Table of density, band gap and volume per atom: crystals of space group P1 that contain selenium

Below are 8 crystals of space group P1 that contain selenium. Their density, band gap and volume per atom come from PBE calculations run in the unnamed plane-wave code. The mean atomic mass is not a calculated result. It follows directly from the formula.

```
crystal           density (g/cm³)  band gap (eV)  mean atomic mass (u)  volume per atom (Å³)
Be2SeO4                      3.12            3.5                  23.0                12.243
BeSe3                        4.01            0.7                  61.5                25.465
Zn4SeS3                      4.32            1.7                  54.6                20.963
ZnInCdAgSe4                  5.34            0.1                  89.5                27.843
Zn4Ag4SiSnTe6Se4             5.44            0.0                  96.1                29.299
HgPtSeF3                     7.09            0.0                  88.6                20.763
In5Bi7Te5Se7                 7.09            0.0                 134.5                31.518
InAg9Te8Se2                  7.38            0.0                 113.2                25.462
```

- In most cases a crystal whose band gap is larger than another's has a density that is lower.
- One case against the tendency: Zn4SeS3 has a band gap of 1.7 eV and BeSe3 one of 0.7 eV, but the density of Zn4SeS3 (4.32 g/cm³) is higher than that of BeSe3 (4.01 g/cm³).
- Taking only the 3 crystals that contain tellurium, the mean band gap comes to 0.0 eV, against 1.2 eV for the remaining ones.

Some of these crystals exist only on paper. Calculations like these do not show which of them can be made.